Results for crystals that contain boron: density and volume per atom

The following 18 crystals that contain boron were calculated with PBE. The program was VASP. The table shows their density and volume per atom. One column differs in kind. The mean atomic mass follows from the formula and is not a calculated result. Volumes from PBE tend to be slightly too large compared with measurement. As a consequence, densities come out slightly too low.

```
crystal	structure	mean atomic mass (u)	density (g/cm³)	volume per atom (Å³)
Na3GeBH2	P4/mmm	22	1.9	19.05
Si3B4	P-6	18	2.2	13.83
Al2B3P5	C2	24	2.7	14.96
Al3B2Sb	P6mm	37	2.8	21.79
Al2BP3	P-3m1	26	3.1	14.08
AlB3P4	Pm-3m	23	3.3	11.65
Sr3B2	P6/mmm	57	3.3	28.44
TiB4	P4/mmm	18	3.5	8.53
Al2BAs3	I-4m2	48	4.0	20.18
RbReB2	P4mm	73	4.8	25.44
ZrB2	I4/mcm	38	5.1	12.35
ZrB2	Pmmn	38	5.2	11.95
In2BAs3	Imm2	78	5.5	23.50
In2BAs3	P-6m2	78	5.5	23.26
ZrB	R-3m	51	6.1	13.90
InB	R-3m	63	6.6	15.69
HfB	P6_3/mmc	95	9.1	17.28
Pd4B	Pmm2	87	9.9	14.67
```

Crystals with a higher mean atomic mass tend to have a higher density as well. The rule is not strict. Not every pair follows this. Al3B2Sb has a mean atomic mass of 37 u, and TiB4 one of 18 u. The density of Al3B2Sb is lower, however, at 2.8 g/cm³ compared with 3.5 g/cm³.

For Al3B2Sb, the volume per atom is 21.79 Å³. For TiB4, it is 8.53 Å³. This difference outweighs the heavier atoms of Al3B2Sb. As a result, Al3B2Sb is the less dense crystal. Of the crystals listed, 5 contain aluminium. Their mean density is 3.2 g/cm³. The mean for the remainder is 5.3 g/cm³.